## The minimum direct gap and longitudinal speed of sound of crystals of space group Pmm2 that contain phosphorus

For 10 crystals of space group Pmm2 that contain phosphorus, the minimum direct gap and longitudinal speed of sound were calculated with PBEsol, using VASP, and are collected in the table below.

```
crystal,minimum direct gap (eV),longitudinal speed of sound (km/s)
B4SbAsP2,0.726,8.2
AlIn3P4,1.082,5.3
Al4SbAsP2,0.603,6.1
GaInAsP,0.261,4.8
Ga4SbAsP2,0.358,5.1
Ga5InP6,1.373,5.8
Al5InP6,1.279,7.0
AlInSbP,0.263,4.7
GaIn3P4,0.721,5.0
Al4Sb3P,0.577,5.1
```

No crystal in the table has a minimum direct gap above that of Ga5InP6, which is 1.373 eV, and none has one below that of GaInAsP, which is 0.261 eV. There is a general trend in the table. When the longitudinal speed of sound is higher, the minimum direct gap is in most cases larger as well. Not every pair follows the tendency. B4SbAsP2 has the higher longitudinal speed of sound (8.2 km/s, compared with 5.8 km/s for Ga5InP6), yet its minimum direct gap is smaller (0.726 eV, compared with 1.373 eV). The 5 crystals that contain antimony have a mean minimum direct gap of 0.505 eV. For the others, the mean is 0.943 eV.